The table below lists 9 crystals of space group Cmme with their mean nearest-neighbour distance and formation energy. All of these values come from PET-OMat-S calculations run in UPET 0.3.1. One caution: from calculations like these we cannot tell whether all of these crystals can be made, and some of them exist only on paper.

| crystal | mean nearest-neighbour distance (Å) | formation energy (eV/atom) |
|---|---|---|
| WMo | 2.74 | -0.003 |
| ScGeSbTe4 | 2.97 | -0.384 |
| ScGeSbSe4 | 2.77 | -0.640 |
| Al2CuIr | 2.56 | -0.664 |
| ScGeSbS4 | 2.65 | -0.711 |
| Li3AgSe2 | 2.41 | -0.741 |
| Li3TlSe2 | 2.52 | -0.752 |
| Li3AuSe2 | 2.40 | -0.805 |
| NaLi3Se2 | 2.45 | -0.958 |

As a rough pattern, crystals with a higher formation energy also tend to have a larger mean nearest-neighbour distance, though not every pair follows it. One pair that breaks the pattern is WMo and ScGeSbTe4. The formation energy of WMo is -0.003 eV/atom and that of ScGeSbTe4 is -0.384 eV/atom, yet the mean nearest-neighbour distance of WMo, 2.74 Å, is smaller than the 2.97 Å of ScGeSbTe4.

The formation energy increases steadily in ScGeSbS4 -0.711 eV/atom, ScGeSbSe4 -0.640 eV/atom, ScGeSbTe4 -0.384 eV/atom, where one element steps down its group in the periodic table. The 5 crystals that contain selenium have a mean formation energy of -0.779 eV/atom. For the rest, the mean is -0.441 eV/atom.